The table below holds c-axis product of resistivity and mean free path and density of states near the Fermi level for 8 crystals of space group P4/mmm. All values were calculated with PBE using VASP.

| crystal | c-axis product of resistivity and mean free path (×10⁻¹⁶ Ω m²) | DOS within 0.2 eV of the Fermi level (states/eV per atom) |
|---|---|---|
| PdPt | 4.501 | 1.9 |
| TiNi | 5.114 | 1.4 |
| ZrHfN2 | 6.677 | 0.3 |
| TiTaRu2 | 8.344 | 0.8 |
| FeMo | 9.165 | 0.8 |
| Hf2CN | 10.777 | 0.2 |
| Al2PtRh | 24.048 | 0.4 |
| CaCuSe2 | 711.040 | 0.3 |

Crystals with a larger c-axis product of resistivity and mean free path mostly have a lower density of states near the Fermi level. FeMo and ZrHfN2 go against the trend. C-axis product of resistivity and mean free path: 9.165 ×10⁻¹⁶ Ω m² and 6.677 ×10⁻¹⁶ Ω m². Density of states near the Fermi level: 0.8 states/eV per atom and 0.3 states/eV per atom, so the density of states near the Fermi level of FeMo is higher. Range of density of states near the Fermi level: from 0.2 states/eV per atom for Hf2CN to 1.9 states/eV per atom for PdPt.